**Exercise: band gaps for crystals of space group Pm**

The band gaps of 10 crystals of space group Pm were calculated with r2SCAN+rVV10. The program was VASP 6.6.1. The results are in the table. Structure relaxation was done earlier, with rev-vdW-DF2. The mean atomic mass does not come from the calculations. It is found from the formula alone.

```
crystal       mean atomic mass (u)  band gap (eV)
ZrWMo2Te6Se2                 115.9           0.00
AlB5N6                        13.8           2.51
Pb4TeSe2S                    143.3           0.34
AlB5Sb6                       67.6           0.15
Hf2W2Te5S3                   121.6           0.00
Mo4Te5SeS2                    97.1           0.65
ZnSnO2                        54.0           0.97
AlB5P6                        22.2           0.62
AlB5As6                       44.2           0.76
GeBiSbTe4                    130.5           0.28
```

Going down the group in AlB5N6 2.51 eV, AlB5P6 0.62 eV, AlB5As6 0.76 eV, AlB5Sb6 0.15 eV, the band gap does not follow a single trend. As a rule, the band gap is smaller in the crystals whose mean atomic mass is higher. The rule is not strict. The trend fails for Pb4TeSe2S and ZrWMo2Te6Se2. Their mean atomic mass values are 143.3 u and 115.9 u. Their band gap values are 0.34 eV and 0.00 eV. The band gap of Pb4TeSe2S is larger, although its mean atomic mass is higher. ZnSnO2 and AlB5P6 give a second exception. ZnSnO2 has the higher mean atomic mass, 54.0 u against 22.2 u. Yet its band gap is larger, at 0.97 eV against 0.62 eV for AlB5P6. A calculation like this does not show that a crystal can be made. Some of these crystals exist only on paper.